Table of effective hole mass, effective electron mass and band gap for crystals that contain silver

This table gives effective hole mass, effective electron mass and band gap for 15 crystals that contain silver. None of these values are measured. They come from PBEsol calculations carried out in SIESTA 5.4.2.

```
crystal      structure  hole mass (mₑ)  electron mass (mₑ)  band gap (eV)
YAgTeS             R3m           0.239                0.99          1.075
Ta2AgBiO7       P4/mmm           0.846                0.95          1.708
LaAgO2            R-3m           1.232                0.69          2.857
Ba2LaAg5S6        C2/m           0.726                0.53          1.185
Ag2SeC2SN2          Pm           0.621                0.51          2.187
Li3Ag2BrCl4        R3m           1.423                0.50          1.960
SrAgPO4           Cmcm           1.469                0.41          1.991
TaAgS3             R3c           1.006                0.40          0.512
CdAgPO4           Cmcm           1.469                0.35          0.919
K4AgAuSbP           Cm           1.383                0.30          1.012
CuAgCl2          P-4m2           0.774                0.22          0.562
AgAuS             Cmcm           0.144                0.13          0.505
CdAg2SiSe4         I-4           0.823                0.10          0.783
AgAuI2            P3m1           0.188                0.07          0.414
In2Ag2TeS3          C2           0.148                0.06          0.309
```

The effective electron mass and the band gap tend to go together in this table: a larger effective electron mass usually comes with a larger band gap. Compare YAgTeS with Ag2SeC2SN2. Although YAgTeS has the larger effective electron mass (0.99 mₑ versus 0.51 mₑ), its band gap of 1.075 eV is smaller than the 2.187 eV of Ag2SeC2SN2. Ba2LaAg5S6 and SrAgPO4 do not follow the tendency either. Although the effective electron mass of Ba2LaAg5S6 is larger (0.53 mₑ versus 0.41 mₑ), Ba2LaAg5S6 has a band gap that is smaller than that of SrAgPO4, 1.185 eV versus 1.991 eV. Of the crystals in the table, 3 contain gold. Their mean effective electron mass is 0.17 mₑ, while the others average 0.48 mₑ. Looking at the effective electron mass column, the largest value is 0.99 mₑ for YAgTeS and the smallest is 0.06 mₑ for In2Ag2TeS3.